Computed Young's modulus and Debye temperature of crystals of space group R-3

This entry records Young's modulus and Debye temperature of 12 crystals of space group R-3. The values were calculated with PBE, using GPAW. The mean atomic mass was derived from the formula alone.

```
crystal    Young's modulus (GPa)  elastic Debye temperature (K)  mean atomic mass (u)
BePdF6                     101.8                         462.38                    29
RbAsF6                      14.1                         166.51                    34
La2TiPbO6                  108.1                         330.46                    63
Sc2AlBiO6                  181.4                         508.82                    42
Si                         147.7                         620.17                    28
Ge                          94.4                         311.77                    73
ScAlO3                     250.0                         764.35                    24
AlInF6                      73.1                         401.73                    32
AlInS3                      87.1                         354.99                    48
MgTiSe3                     68.8                         283.41                    62
CdSnS3                      32.0                         183.53                    65
ScGaF6                      54.8                         378.03                    29
```

Where the Debye temperature was higher, the Young's modulus was mostly higher too. Against this tendency, AlInF6 had a higher Debye temperature than La2TiPbO6 (401.73 K and 330.46 K) but a lower Young's modulus (73.1 GPa and 108.1 GPa). Another exception was found for ScGaF6 and Ge. The Debye temperature of ScGaF6 was higher (378.03 K against 311.77 K for Ge), but its Young's modulus of 54.8 GPa was lower than the 94.4 GPa of Ge. Of the crystals listed, 3 contain scandium. Their mean Debye temperature was 550.40 K, that of the others 346.11 K.